Point defects in crystals that contain arsenic: defect formation energy and outward shift of the neighbours

The table lists the defect formation energy and outward shift of the neighbours of 11 point defects in crystals that contain arsenic. All values were calculated with PET-OMat-S in UPET.

| crystal | crystal structure | defect | defect formation energy (eV) | mean outward shift of neighbours (Å) |
|---|---|---|---|---|
| Ti4As3 | I-43d | Ti-on-As antisite, cell of 28 atoms | 4.656 | 0.1 |
| CeZnAgAs2 | P3m1 | Ce vacancy, cell of 29 atoms | 2.822 | 0.0 |
| In5As2P3 | Imm2 | P vacancy (site 2 of 2), cell of 29 atoms | 2.094 | -0.1 |
| BeGeAsP | Pm | P vacancy (next to 3 Be and 1 Ge), cell of 31 atoms | 1.596 | 0.3 |
| In3SbAs2 | P3m1 | In-on-As antisite (site 1 of 2), cell of 24 atoms | 1.582 | 0.1 |
| K5SnAs3 | P2_1/c | As vacancy (6-fold site), cell of 35 atoms | 1.469 | -0.1 |
| AlIn2As3 | I-4m2 | As-on-In antisite, cell of 30 atoms | 1.432 | 0.0 |
| AlB2Sb2As | P3m1 | Sb-on-As antisite, cell of 24 atoms | 1.387 | 0.1 |
| Al5GaAs6 | C2/m | Ga-on-Al antisite (site 3 of 3), cell of 36 atoms | 0.490 | 0.0 |
| Si2AsP | – | As-on-P antisite (site 1 of 3), sheet, cell of 36 atoms | 0.176 | 0.0 |
| TaNbAsP | Cm | P-on-As antisite (next to 2 Nb and 4 Ta), cell of 24 atoms | -0.701 | 0.0 |

No clear trend links the defect formation energy to the outward shift of the neighbours here. Of all crystals listed, the Ti-on-As antisite in Ti4As3 has the highest defect formation energy (4.656 eV). The P-on-As antisite in TaNbAsP has the lowest defect formation energy (-0.701 eV). The defect energies refer to neutral defects. Atoms are taken from or given to the pure elements.